The numbers below are calculated, not measured: volume per atom, density and formation energy for 11 crystals that contain ruthenium, obtained with r2SCAN in VASP.

| crystal | structure | volume per atom (Å³) | density (g/cm³) | formation energy (eV/atom) |
|---|---|---|---|---|
| Nb2AgRu | P4/mmm | 16.74 | 9.789 | 0.03 |
| NbRu | CsCl type | 15.76 | 10.221 | −0.21 |
| NiRu2 | Immm | 12.61 | 11.451 | 0.08 |
| Sr2TiRuO6 | P4/mmm | 12.10 | 5.767 | −2.78 |
| PtRu | Pmn2_1 | 14.48 | 16.976 | 0.05 |
| Nb4AlRuC2 | P-3m1 | 14.17 | 7.671 | −0.53 |
| IrRu | C2/m | 13.92 | 17.492 | −0.04 |
| Ba2LaRuO6 | C2/m | 15.68 | 6.467 | −2.71 |
| Ru2Si | Pnma | 13.02 | 9.784 | −0.40 |
| Ir3RuO8 | R-3 | 9.73 | 11.453 | −0.94 |
| HfRuSi | half-Heusler | 18.01 | 9.453 | −0.45 |

Formation energy and volume per atom don't seem to be connected in any obvious way here. The volume per atom ranges from 9.73 Å³ for Ir3RuO8 up to 18.01 Å³ for HfRuSi. Splitting the table helps here: 3 crystals contain oxygen, with a mean volume per atom of 12.50 Å³, while the others average 14.84 Å³.